## Crystals that contain chlorine: formation energy, mean nearest-neighbour distance, band gap and density

Listed: 12 crystals that contain chlorine, with their formation energy, mean nearest-neighbour distance, band gap and density from r2SCAN calculations in GPAW 26.7.0.

```
crystal                     formation energy (eV/atom)  mean nearest-neighbour distance (Å)  band gap (eV)  density (g/cm³)
Li2HCl (R-3m)                                  −1.1651                               2.3200          4.645              1.6
Li5PS4Cl2 (Amm2)                               −1.4008                               2.2323          3.089              2.0
KNaCl2 (P4/mmm)                                −2.1168                               3.0007          5.515              2.0
KClO3 (R3m)                                    −0.7631                               1.7762          5.437              2.5
CsRbPdCl6 (F-43m)                              −1.4347                               2.6126          1.522              3.5
Sc3C2Cl (P-3m1)                                −1.2600                               2.3491          0.812              3.6
Zn2PCl (P3m1)                                  −0.5877                               2.3301          0.000              3.6
CsGaCl3 (cubic perovskite)                     −1.6066                               2.7805          0.000              3.8
AgCl (zinc blende)                             −0.5755                               2.5932          1.607              4.4
AgCl (CsCl type)                               −0.5097                               2.9377          1.197              6.1
TaClF3 (cubic perovskite)                      −2.3531                               2.1911          0.000              6.8
Pt2NCl (P-4m2)                                  0.2546                               2.1365          0.000             11.8
```

Crystals with a larger band gap mostly have a lower density. An exception: the band gap of AgCl (CsCl type) is larger than that of Zn2PCl (1.197 eV against 0.000 eV), but its density is higher (6.1 g/cm³ against 3.6 g/cm³). Likewise, AgCl (zinc blende) has a larger band gap than Sc3C2Cl (1.607 eV compared with 0.812 eV), whereas its density is higher (4.4 g/cm³ compared with 3.6 g/cm³).